For 6 crystals of four elements, the table reports elastic constant C33 and elastic constant C11 as obtained from calculations with PBEsol. These calculations were carried out in VASP.

```
crystal      structure  C33 (GPa)  C11 (GPa)
Cd5HgTe4Se2       P3m1         72         63
Mg3Cd3SeS5        P3m1         90         83
ZnHgTeS            R3m         97         87
In2CdSiAs4       I-42m         82         89
Al2CuAgS4        I-42m        105        107
Al4Co2NiPt      P4/mmm        230        305
```

Of the crystals listed, Al4Co2NiPt has the highest elastic constant C11, at 305 GPa. The lowest elastic constant C11 belongs to Cd5HgTe4Se2, at 63 GPa. Where the elastic constant C33 is higher, the elastic constant C11 is usually higher as well. One exception concerns Mg3Cd3SeS5 and In2CdSiAs4. Of the two, Mg3Cd3SeS5 has the higher elastic constant C33, at 90 GPa compared with 82 GPa. Its elastic constant C11 of 83 GPa is nevertheless lower than the 89 GPa found for In2CdSiAs4. The mean elastic constant C11 is 78 GPa over the 3 crystals that contain cadmium. Over all other crystals it is 166 GPa.